For 13 crystals of space group C222, density and volume per atom were calculated with PBE in VASP 6.6.1 and are tabulated below. The column of mean atomic mass follows directly from each formula.

```
crystal,density (g/cm³),volume per atom (Å³),mean atomic mass (u)
Sn2Bi2O,7.8,28.5,134
AsSe2,4.9,26.4,78
Ga2S,4.5,21.1,57
HfWSi3,7.6,19.6,89
HfSi2O6,3.5,17.2,37
TiTa3Ge8,9.9,16.4,98
Ti3TaGe8,7.7,16.2,75
MoSi7,3.9,15.5,37
Ti3TaSi8,5.3,14.3,46
Ga2N,6.1,14.0,51
Si2N,3.0,12.8,23
Cr2MoSi6,5.4,12.5,41
LiF,2.3,9.3,13
```

The density ranges from 2.3 g/cm³ for LiF to 9.9 g/cm³ for TiTa3Ge8. Crystals with a higher density mostly have a higher mean atomic mass as well. One departure: Ga2N exceeds AsSe2 in density (6.1 g/cm³ against 4.9 g/cm³), while its mean atomic mass of 51 u is lower than the 78 u of AsSe2. The lower density of AsSe2 relative to Ga2N, despite heavier atoms, follows from its larger volume per atom: 26.4 Å³ against 14.0 Å³. A further exception is Cr2MoSi6: its density is higher than that of Ga2S (5.4 g/cm³ vs. 4.5 g/cm³), yet its mean atomic mass is lower (41 u vs. 57 u). Ga2S has heavier atoms than Cr2MoSi6, yet a lower density. The reason is its volume per atom of 21.1 Å³, compared with 12.5 Å³. For Sn2Bi2O and Ti3TaGe8, the densities are close (7.8 g/cm³, 7.7 g/cm³), the mean atomic masses distinctly apart (134 u, 75 u). The 3 crystals that contain tantalum have a mean density of 7.6 g/cm³, against 4.9 g/cm³ for the rest.